Below are the mean nearest-neighbour distance and density of 12 crystals of space group Cm that contain lead. They were calculated with the unnamed plane-wave code, using PBE. The column for mean atomic mass was derived from the chemical formula, not calculated.

| crystal | mean nearest-neighbour distance (Å) | mean atomic mass (u) | density (g/cm³) |
|---|---|---|---|
| Si5Sn2Pb | 2.5089 | 73 | 4.62 |
| Si5GePb2 | 2.4901 | 78 | 5.13 |
| Si2Ge3Pb | 2.4736 | 80 | 5.27 |
| Si2Ge4SnPb | 2.5003 | 84 | 5.31 |
| SiGePb | 2.5271 | 103 | 6.06 |
| Si3Ge4Pb2C | 2.3866 | 80 | 6.10 |
| Sr4Cd4Pb3Te3 | 3.1087 | 129 | 6.27 |
| Ge2Pb2TeSe3 | 2.7620 | 116 | 6.47 |
| La6MgPb | 3.4332 | 133 | 6.49 |
| GePb3TeSe3 | 2.8405 | 132 | 7.10 |
| CdPb4Te2Se3 | 3.0791 | 143 | 7.76 |
| HfPbO3 | 2.1560 | 87 | 9.78 |

As a tendency, the mean atomic mass was higher for crystals with a higher density. Against this tendency, the mean atomic mass of HfPbO3 (87 u) was lower than that of Sr4Cd4Pb3Te3 (129 u), even though its density was higher (9.78 g/cm³ against 6.27 g/cm³). For Sr4Cd4Pb3Te3 the atoms were heavier on average than for HfPbO3, but they took up more room (34.1 Å³ against 14.7 Å³), and this made Sr4Cd4Pb3Te3 the less dense one. Averaged over the 6 crystals that contain silicon, the density was 5.42 g/cm³. For the remaining crystals the mean was 7.31 g/cm³. Of all entries, the density of HfPbO3 was highest (9.78 g/cm³), and that of Si5Sn2Pb was lowest (4.62 g/cm³).